## Crystals with the diamond structure: volume per atom and shortest interatomic distance

The volume per atom and shortest interatomic distance of 11 crystals with the diamond structure in this table come from PBE calculations in the unnamed code.

```json
[
  {"crystal": "C", "volume per atom (Å³)": 5.7, "shortest distance (Å)": 1.547},
  {"crystal": "Mn", "volume per atom (Å³)": 15.2, "shortest distance (Å)": 2.144},
  {"crystal": "Cr", "volume per atom (Å³)": 16.5, "shortest distance (Å)": 2.206},
  {"crystal": "Ni", "volume per atom (Å³)": 16.6, "shortest distance (Å)": 2.210},
  {"crystal": "Cu", "volume per atom (Å³)": 19.2, "shortest distance (Å)": 2.317},
  {"crystal": "Nb", "volume per atom (Å³)": 25.9, "shortest distance (Å)": 2.557},
  {"crystal": "Ag", "volume per atom (Å³)": 30.1, "shortest distance (Å)": 2.692},
  {"crystal": "Hf", "volume per atom (Å³)": 35.1, "shortest distance (Å)": 2.834},
  {"crystal": "Sn", "volume per atom (Å³)": 36.9, "shortest distance (Å)": 2.882},
  {"crystal": "La", "volume per atom (Å³)": 37.4, "shortest distance (Å)": 2.892},
  {"crystal": "Sb", "volume per atom (Å³)": 42.6, "shortest distance (Å)": 3.025}
]
```

Ranking the crystals by the shortest interatomic distance gives the same list as ranking them by the volume per atom. Shortest interatomic distance ranges from 1.547 Å for C to 3.025 Å for Sb.